Crystals of two elements: density of states near the Fermi level and Fermi velocity

For 10 crystals of two elements, the density of states near the Fermi level and Fermi velocity were calculated with PBE, using GPAW 26.7.0, and the results are collected in the table. The structures used here had been relaxed beforehand with a different method, PBE+D3(BJ). The column of mean atomic mass comes from the formula, not from the calculations.

| crystal | structure | DOS within 0.2 eV of the Fermi level (states/eV per atom) | mean atomic mass (u) | mean Fermi velocity (×10⁵ m/s) |
|---|---|---|---|---|
| CrN | I4/mmm | 0.6 | 33 | 3.19 |
| TiN | I4/mmm | 0.6 | 31 | 3.79 |
| TaS2 | R3m | 0.7 | 82 | 2.77 |
| PtSb2 | P-3m1 | 0.5 | 146 | 10.00 |
| NbS2 | R3m | 0.9 | 52 | 2.49 |
| MoN | I4/mmm | 0.5 | 55 | 4.63 |
| HgS | rock salt | 0.4 | 116 | 5.47 |
| FeTe | P4/nmm | 0.7 | 92 | 3.12 |
| TaS2 | CdI2 type | 0.5 | 82 | 5.59 |
| WS3 | ReO3 type | 0.7 | 70 | 5.17 |

Crystals with a higher Fermi velocity tend to have a lower density of states near the Fermi level. The Fermi velocity of WS3 is higher than that of CrN, 5.17 ×10⁵ m/s compared with 3.19 ×10⁵ m/s, and still its density of states near the Fermi level is higher: 0.7 states/eV per atom for WS3, 0.6 states/eV per atom for CrN. Of all crystals in the table, PtSb2 has the highest Fermi velocity, at 10.00 ×10⁵ m/s, and NbS2 the lowest, at 2.49 ×10⁵ m/s.